### Crystals that contain zirconium, calculated density, band gap and mean nearest-neighbour distance

The table below gives the density, band gap and mean nearest-neighbour distance of 14 crystals that contain zirconium, which I calculated with PBE+D3(BJ) in the unnamed code. The band gaps here come from PBE+D3(BJ), which usually gives values below the measured ones. These results say nothing about whether each crystal can actually be made. Some of them exist only on paper.

| crystal | density (g/cm³) | band gap (eV) | mean nearest-neighbour distance (Å) |
|---|---|---|---|
| ZrHf3O8 (I-42m) | 9.319 | 4.5 | 2.07 |
| ZrCl4 (P2/c) | 2.783 | 3.6 | 2.40 |
| BaSrZrHfO6 (Pmmm) | 6.783 | 3.5 | 2.25 |
| ZrPbBr2O2 (P4mm) | 6.629 | 1.9 | 2.50 |
| ZrHfI8 (P2) | 5.366 | 1.8 | 2.77 |
| Zr2Cd2P3Cl3 (C2/m) | 4.488 | 0.8 | 2.58 |
| Zr3HfS8 (P-3m1) | 4.502 | 0.7 | 2.55 |
| ZrS2 (P2_1/c) | 4.356 | 0.6 | 2.54 |
| ZrS2 (fluorite) | 4.333 | 0.0 | 2.68 |
| ZrGeTe (P4/nmm) | 7.649 | 0.0 | 2.85 |
| ZrPtSe2S2 (P-3m1) | 6.704 | 0.0 | 2.53 |
| ZrSnSe2S2 (Pm) | 4.971 | 0.0 | 2.58 |
| ZrHf2VSe8 (P-3m1) | 6.834 | 0.0 | 2.63 |
| ZrTe2 (Cmc2_1) | 6.590 | 0.0 | 2.89 |

As a rule, a larger band gap goes with a smaller mean nearest-neighbour distance here, with some exceptions. ZrHfI8 goes against this. Its band gap is larger than that of ZrPtSe2S2 (1.8 eV against 0.0 eV), yet its mean nearest-neighbour distance is larger (2.77 Å against 2.53 Å). The 3 crystals that contain oxygen have a mean band gap of 3.3 eV, against 0.7 eV for the others.